### Values of elastic constant C11 and Poisson's ratio in crystals of space group R-3m that contain antimony

Below are calculated elastic constant C11 and Poisson's ratio for 17 crystals of space group R-3m that contain antimony. The values come from PBEsol calculations run in VASP 6.6.1.

| crystal | C11 (GPa) | Poisson's ratio |
|---|---|---|
| B6Sb | 386.3 | 0.1784 |
| Sb | 100.9 | 0.2357 |
| Sb4C3 | 173.7 | 0.2369 |
| LiSbTe2 | 71.8 | 0.2438 |
| LiSbSe2 | 90.5 | 0.2463 |
| LiSbS2 | 105.7 | 0.2479 |
| NaSbS2 | 97.5 | 0.2516 |
| NaSbSe2 | 81.8 | 0.2554 |
| GeSb2Te2Se2 | 96.7 | 0.2563 |
| GaSb | 90.1 | 0.2585 |
| Ba2SbCl | 47.6 | 0.2586 |
| NaSbTe2 | 63.2 | 0.2630 |
| InSbTe2 | 73.1 | 0.2635 |
| K3Cu3Sb2 | 38.7 | 0.2869 |
| K4BeSb2 | 25.0 | 0.3289 |
| Rb2KAu3Sb2 | 32.0 | 0.3385 |
| In2SbP | 97.3 | 0.3494 |

Of all entries, the Poisson's ratio is highest for In2SbP, at 0.3494, and lowest for B6Sb, at 0.1784. Across the table, the Poisson's ratio largely falls as the elastic constant C11 rises. The trend does not hold for In2SbP compared with LiSbTe2. With an elastic constant C11 of 97.3 GPa against 71.8 GPa, In2SbP still has the higher Poisson's ratio, 0.3494 against 0.2438. Averaged over the 3 crystals that contain potassium, the Poisson's ratio is 0.3181, against 0.2532 for the rest. With almost equal elastic constants C11, 97.5 GPa and 97.3 GPa, NaSbS2 and In2SbP still differ clearly in Poisson's ratio: 0.2516 against 0.3494. Within one group, the Poisson's ratio falls with each heavier member of the series LiSbS2 0.2479, LiSbSe2 0.2463, LiSbTe2 0.2438.